**Point defects in crystals that contain aluminium compared by distance to the site's neighbours, maximum gap near the Fermi level and change in volume per atom**

For 18 point defects in crystals that contain aluminium we give the distance to the site's neighbours, maximum gap near the Fermi level and change in volume per atom. All values were computed with PBE using VASP 6.6.1.

| crystal | crystal structure | defect | mean distance to neighbours (Å) | max. gap near the Fermi level (eV) | change in volume (%) |
|---|---|---|---|---|---|
| AlGa5As5P | P3m1 | 6.67% Te | 2.7200 | 0.382 | 2.3 |
| ScAlN2 | R-3m | Zn-doped, cell of 32 atoms | 2.1973 | 0.668 | 1.3 |
| Al2GaIn2N5 | R3m | C-doped, cell of 30 atoms | 2.0499 | 0.823 | 0.4 |
| Al2B3PN4 | Imm2 | 6.67% Si | 1.8077 | 0.889 | 1.5 |
| Al2Ga3InN6 | Cm | P-doped, cell of 24 atoms | 2.2840 | 0.944 | 5.3 |
| Al3Ga3As2P4 | Pmm2 | Ge-doped, cell of 24 atoms | 2.4807 | 0.951 | 0.3 |
| AlGa2AsP2 | Imm2 | N-doped, cell of 30 atoms | 2.0420 | 1.016 | -3.9 |
| Al5AsP4 | I-4 | Ge-doped, cell of 40 atoms | 2.4640 | 1.391 | 0.3 |
| AlAs | wurtzite | Se-doped, cell of 36 atoms | 2.5743 | 1.466 | 0.7 |
| Al5GaAsP5 | Cm | 6.67% S | 2.4503 | 1.500 | -0.4 |
| AlP | zinc blende | As-doped, cell of 32 atoms | 2.4545 | 1.541 | 0.7 |
| Al2AsP | R3m | S-doped, +1.2% biaxial strain in the (0001) plane, cell of 28 atoms | 2.4592 | 1.545 | -0.7 |
| Al3Ga2InN6 | Cm | Ge-doped, cell of 36 atoms | 1.9162 | 1.835 | 0.8 |
| AlN | rock salt | Pb-doped, cell of 54 atoms | 2.2475 | 2.085 | 4.0 |
| Al2GaN3 | Cm | Si-doped, cell of 24 atoms | 1.7980 | 2.803 | 0.7 |
| Al2O3 | R-3 | 25% Ge | 2.1559 | 3.315 | 13.7 |
| LuAl2BiO6 | R3 | Sc-doped, cell of 40 atoms | 2.2077 | 3.346 | -1.4 |
| AlBO3 | R-3c | Si-doped, cell of 40 atoms | 1.6540 | 4.031 | 2.5 |

In this table the distance to the site's neighbours and the change in volume per atom show no clear relation. The mean change in volume per atom is 4.9 % over the 3 crystals that contain oxygen and 0.9 % over the remainder. Zn-doped ScAlN2 and Al2O3 with 25% Ge have nearly the same distance to the site's neighbours (2.1973 Å and 2.1559 Å) but clearly different changes in volume per atom (1.3 % and 13.7 %).